## Mean nearest-neighbour distance and formation energy for crystals of space group Pmc2_1

Below you will find 14 crystals of space group Pmc2_1. Their mean nearest-neighbour distance and formation energy were computed with SevenNet-0 in SevenNet 0.13.0. The mean atomic mass column is not computed by the method. It is fixed by the formula of each crystal.

| crystal | mean atomic mass (u) | mean nearest-neighbour distance (Å) | formation energy (eV/atom) |
|---|---|---|---|
| ZrHfO4 | 56 | 2.0097 | -3.34 |
| ZrTiO4 | 34 | 1.9205 | -3.13 |
| ZrHfSi2 | 81 | 2.5984 | -0.89 |
| ZrTiSi2 | 49 | 2.5389 | -0.85 |
| CoNiSi2 | 43 | 2.3000 | -0.56 |
| PtRuSiGe | 99 | 2.4258 | -0.56 |
| TiWSi2 | 72 | 2.5270 | -0.55 |
| ZrWSi2 | 83 | 2.5810 | -0.52 |
| HfWSi2 | 105 | 2.5791 | -0.50 |
| MnFeB2 | 33 | 1.9624 | -0.44 |
| Al2FeCo | 42 | 2.4551 | -0.43 |
| Ni2SiGe | 55 | 2.3286 | -0.40 |
| VWSi2 | 73 | 2.4461 | -0.37 |
| YTiCoNi | 64 | 2.5617 | -0.24 |

If you compare pairs of crystals, the one with the higher mean atomic mass mostly also has the larger mean nearest-neighbour distance. An example that breaks the pattern: PtRuSiGe (mean atomic mass 99 u, mean nearest-neighbour distance 2.4258 Å) and YTiCoNi (mean atomic mass 64 u, mean nearest-neighbour distance 2.5617 Å). Although the mean atomic mass of PtRuSiGe is higher, its mean nearest-neighbour distance is smaller. We see the same kind of exception with ZrHfO4 and Al2FeCo. With 56 u, ZrHfO4 has a higher mean atomic mass than Al2FeCo at 42 u, but ZrHfO4 has a mean nearest-neighbour distance of 2.0097 Å, which is smaller than the 2.4551 Å found for Al2FeCo. Do not expect a monotonic group trend in mean nearest-neighbour distance here. The series is TiWSi2 2.5270 Å, ZrWSi2 2.5810 Å, HfWSi2 2.5791 Å. Among these crystals, ZrHfSi2 has the largest mean nearest-neighbour distance (2.5984 Å) and ZrTiO4 the smallest (1.9205 Å).